Using VASP 6.6.1 with r2SCAN+D3(BJ), I obtained phonon-limited electron mobility at 300 K, phonon-limited hole mobility at 300 K and minimum optical phonon frequency for 7 crystals that contain selenium. These are listed in the table. The mobility also draws on other calculations: HSE06 bands from VASP, and GGA electron–phonon couplings from Quantum ESPRESSO.

| crystal | structure | electron mobility at 300 K (cm²/(V s)) | hole mobility at 300 K (cm²/(V s)) | min. optical phonon at Γ (cm⁻¹) |
|---|---|---|---|---|
| HfSe2 | CdI2 type | 37.0 | 87 | 106.73 |
| BeSe | P-3m1 | 143.7 | 195 | 95.99 |
| Al2SeS | R3m | 122.0 | 38 | 79.65 |
| SiSe2 | Ibam | 92.2 | 33 | 51.66 |
| In2SeS | R3m | 719.7 | 91 | 44.32 |
| InSe | R3m | 1032.2 | 126 | 40.49 |
| In2TeSe | R3m | 1337.7 | 245 | 37.32 |

The largest value of minimum optical phonon frequency in this set, 106.73 cm⁻¹, is that of HfSe2. The smallest, 37.32 cm⁻¹, is that of In2TeSe. Sorting by minimum optical phonon frequency shows a tendency: the crystals with a higher minimum optical phonon frequency mostly have a lower phonon-limited electron mobility at 300 K. An exception is BeSe: its minimum optical phonon frequency (95.99 cm⁻¹) is higher than that of SiSe2 (51.66 cm⁻¹), yet its phonon-limited electron mobility at 300 K (143.7 cm²/(V s)) is higher than that of SiSe2 (92.2 cm²/(V s)). Averaged over the 3 crystals that contain indium, the minimum optical phonon frequency is 40.71 cm⁻¹, against 83.51 cm⁻¹ for the remaining ones.